### Table of lattice parameter a and density for crystals of space group P-43m that contain nitrogen

For 6 crystals of space group P-43m that contain nitrogen, the lattice parameter a and density were calculated with PBE+D3(BJ) in CP2K. The results are listed in the table below. The mean atomic mass follows from the formula of each crystal and therefore does not depend on the calculations.

```
crystal  mean atomic mass (u)   a (Å)  density (g/cm³)
In4PN3                     67  5.2584            6.079
GaIn3N4                    59  4.9090            6.600
Ga4PN3                     44  4.7793            5.352
Al4PN3                     23  4.6479            2.992
GaAl3N4                    26  4.4060            4.013
B4PN3                      15  3.8766            3.313
```

There is a general tendency for the lattice parameter a to be larger where the mean atomic mass is higher. The tendency does not hold for GaAl3N4 and Al4PN3. The mean atomic mass of GaAl3N4, 26 u, is higher than that of Al4PN3, 23 u, but its lattice parameter a, 4.4060 Å, is smaller than the 4.6479 Å of Al4PN3. In4PN3 has the largest lattice parameter a in the table (5.2584 Å). The smallest lattice parameter a is found for B4PN3 (3.8766 Å).